## Data set on crystals that contain tungsten: density, Poisson's ratio, transverse speed of sound and elastic constant C12

This section reports the density, Poisson's ratio, transverse speed of sound and elastic constant C12 of 14 crystals that contain tungsten. The values were calculated with UPET, using PET-OMat-S.

| crystal | density (g/cm³) | Poisson's ratio | transverse speed of sound (km/s) | C12 (GPa) |
|---|---|---|---|---|
| Al10CuW (R-3) | 4.560 | 0.36 | 2.593 | 78 |
| K2ZrWO6 (P4/mmm) | 5.424 | 0.23 | 4.184 | 66 |
| VWSi3Ge (P4mm) | 7.896 | 0.20 | 4.151 | 150 |
| TiAl2Co4W (P4/mmm) | 8.531 | 0.30 | 3.182 | 116 |
| WMoSi2Ge2 (P4mm) | 9.191 | 0.19 | 3.897 | 125 |
| TiCu4W (F-43m) | 10.142 | 0.33 | 2.471 | 116 |
| AlCo4W (F-43m) | 10.473 | 0.31 | 3.037 | 172 |
| WSiGe (I4mm) | 10.846 | 0.21 | 3.580 | 137 |
| TiWN (I4_1md) | 11.040 | 0.34 | 2.712 | 183 |
| TiNbCo8W2 (P3m1) | 11.101 | 0.30 | 2.972 | 135 |
| TiNiRuW (P4mm) | 11.354 | 0.34 | 2.595 | 190 |
| TaCo4W (F-43m) | 13.510 | 0.28 | 2.963 | 164 |
| Ta2CrWN2 (P4mm) | 14.533 | 0.28 | 3.324 | 267 |
| W5Mo3 (R32) | 15.394 | 0.31 | 2.745 | 172 |

When the crystals are compared in pairs, the one with the higher density usually also has the higher elastic constant C12. A counterexample is TiCu4W, whose density (10.142 g/cm³) is higher than that of VWSi3Ge (7.896 g/cm³) but whose elastic constant C12 (116 GPa) is lower than the value for VWSi3Ge (150 GPa).

It cannot be concluded from these calculations that all of the crystals can be prepared, and some of them exist only on paper.